### Crystals of three elements and their shear modulus, maximum zone-centre phonon frequency without LO shift, density of states near the Fermi level and minimum optical phonon frequency

I ran vdW-DF-C09 calculations in SIESTA 5.4.2 for 9 crystals of three elements. The table gives their shear modulus, maximum zone-centre phonon frequency without LO shift, density of states near the Fermi level and minimum optical phonon frequency.

| crystal | shear modulus (GPa) | max. phonon at Γ, no LO shift (cm⁻¹) | DOS within 0.2 eV of the Fermi level (states/eV per atom) | min. optical phonon at Γ (cm⁻¹) |
|---|---|---|---|---|
| In4CuAg (I422) | 25.27 | 205.8 | 0.39 | 68 |
| MgCdAg2 (Heusler) | 29.23 | 232.5 | 0.26 | 105 |
| ScZnGe (P-62m) | 39.52 | 244.6 | 0.79 | 88 |
| MgAlAg2 (Heusler) | 37.60 | 260.1 | 0.21 | 104 |
| FeNiPd2 (P2/m) | 82.05 | 279.9 | 0.99 | 80 |
| Ba3Al2In2 (Immm) | 11.22 | 295.1 | 1.12 | 40 |
| Ba3Al2Pb2 (Immm) | 18.91 | 373.3 | 0.35 | 33 |
| ReSnS4 (P-6m2) | 24.19 | 393.9 | 0.39 | 39 |
| GePb3C2 (Imm2) | 27.56 | 466.6 | 0.16 | 41 |

Crystals with a higher shear modulus mostly have a higher minimum optical phonon frequency as well. It is a tendency, not a strict rule. FeNiPd2 is one case that doesn't fit. Its shear modulus of 82.05 GPa is higher than the 29.23 GPa of MgCdAg2. Its minimum optical phonon frequency of 80 cm⁻¹ is lower than the 105 cm⁻¹ of MgCdAg2. The shear modulus ranges from 11.22 GPa for Ba3Al2In2 to 82.05 GPa for FeNiPd2.